Each of the 16 crystals that contain silver in the table was calculated with PET-OMat-S in UPET, and the table gives the resulting volume per atom and shear modulus.

| crystal | volume per atom (Å³) | shear modulus (GPa) |
|---|---|---|
| Y3Ag4 (R-3) | 23.4 | 21 |
| Ni5Ag2 (C2/m) | 12.7 | 43 |
| Al2CuAg2 (C2/m) | 15.6 | 23 |
| NiAgRu2 (P4/mmm) | 13.9 | 71 |
| CdAg2SiSe2S2 (C2) | 24.5 | 16 |
| Al2NiCu4Ag (R3m) | 13.0 | 32 |
| Cu2AgSn (Pmm2) | 16.3 | 25 |
| AlCo2Ag3 (P2/m) | 14.9 | 33 |
| MnAl2Ag (P4/mmm) | 14.8 | 58 |
| AlCoAgIr (F-43m) | 14.2 | 28 |
| AgPd3Sn (R3m) | 17.7 | 12 |
| EuCo3Ag2 (P6/mmm) | 17.0 | 47 |
| Ta4Co7Ag (C2/m) | 13.3 | 98 |
| Ag2Au2Pt (P2/m) | 17.2 | 32 |
| Al2AgPdSn2 (P-6m2) | 21.0 | 11 |
| InAgO2 (R-3m) | 15.4 | 28 |

Crystals with a higher shear modulus tend to have a smaller volume per atom, though not in every case. The tendency does not hold for EuCo3Ag2 and AlCoAgIr. Although the shear modulus of EuCo3Ag2 is higher (47 GPa compared with 28 GPa), its volume per atom of 17.0 Å³ is larger than the 14.2 Å³ of AlCoAgIr. Of the crystals in the table, 3 contain nickel. Their mean volume per atom is 13.2 Å³, against 17.3 Å³ for the others. Of all the entries, CdAg2SiSe2S2 reaches the largest volume per atom and Ni5Ag2 the smallest, with 24.5 Å³ and 12.7 Å³ respectively.